### Table of elastic constant C12, formation energy, Poisson's ratio and shear modulus for crystals that contain silver

This table holds 10 crystals that contain silver. Each row gives the elastic constant C12, formation energy, Poisson's ratio and shear modulus, calculated with PET-OMAD-S in UPET. Not every crystal here is known to be makeable. These calculations do not settle that, and some crystals exist only on paper.

| crystal | structure | C12 (GPa) | formation energy (eV/atom) | Poisson's ratio | shear modulus (GPa) |
|---|---|---|---|---|---|
| BaMgAgGe2 | I-4m2 | 24 | -0.4546 | 0.2269 | 36 |
| GaAgSnS4 | I-4 | 22 | -0.4531 | 0.2748 | 18 |
| ZnCuAgGeS4 | I-4 | 65 | -0.4255 | 0.3437 | 26 |
| ZnCuAgSiSe4 | I-4 | 55 | -0.3463 | 0.3448 | 23 |
| MgAgSb | half-Heusler | 58 | -0.2476 | 0.3861 | 15 |
| Mg3Ag13 | P4mm | 76 | -0.1278 | 0.3208 | 38 |
| InAg2Au | P-3m1 | 83 | 0.0171 | 0.3664 | 30 |
| LiTiAg2 | Heusler | 78 | 0.0240 | 0.3560 | 28 |
| InAg4Au2Sn | P3m1 | 84 | 0.0399 | 0.4261 | 15 |
| Mg2Ag | P6_3/mmc | 28 | 0.1720 | 0.3976 | 9 |

At the top of the formation energy scale stands Mg2Ag, with 0.1720 eV/atom. At the bottom stands BaMgAgGe2, with -0.4546 eV/atom. The table shows a trend. The Poisson's ratio is usually higher in crystals whose formation energy is higher. ZnCuAgSiSe4 has a formation energy of -0.3463 eV/atom and a Poisson's ratio of 0.3448. Mg3Ag13 has a higher formation energy, -0.1278 eV/atom. Its Poisson's ratio, 0.3208, is nonetheless lower. This pair goes against the trend. LiTiAg2 and MgAgSb give one more counterexample. Here LiTiAg2 has the higher formation energy: 0.0240 eV/atom versus -0.2476 eV/atom. But the Poisson's ratio of LiTiAg2 is 0.3560, and that value is lower than the 0.3861 of MgAgSb.